Calculated density and volume per atom for crystals of space group R-3

For 9 crystals of space group R-3 the density and volume per atom were computed with SevenNet-l3i5, using SevenNet, and the results are listed below. Unlike the other columns, the mean atomic mass does not depend on the calculations. It is given by the formula.

| crystal | mean atomic mass (u) | density (g/cm³) | volume per atom (Å³) |
|---|---|---|---|
| Nd2AlGaO6 | 48.1 | 7.0 | 11.4 |
| CdSnF6 | 43.1 | 4.3 | 16.6 |
| Sr2ScRuO6 | 41.7 | 5.3 | 13.1 |
| CdTiO3 | 41.7 | 5.6 | 12.3 |
| ScAlIn2O6 | 39.8 | 5.7 | 11.6 |
| Ba2CdB6O12 | 30.7 | 4.0 | 12.8 |
| TiFeO3 | 30.3 | 4.6 | 10.9 |
| Mg6TeSeO12 | 27.2 | 4.1 | 11.1 |
| Al2O3 | 20.4 | 3.7 | 9.2 |

CdSnF6 has the largest volume per atom, at 16.6 Å³, while Al2O3 has the smallest, at 9.2 Å³. Crystals with a larger volume per atom tend to have a higher mean atomic mass as well, though this is a tendency rather than a strict rule. An example that does not fit is Ba2CdB6O12 against Nd2AlGaO6: 12.8 Å³ against 11.4 Å³ in volume per atom, but 30.7 u against 48.1 u in mean atomic mass, so the mean atomic mass of Ba2CdB6O12 is lower. Averaged over the 3 entries that contain cadmium, the volume per atom is 13.9 Å³, compared with 11.2 Å³ for the remaining ones.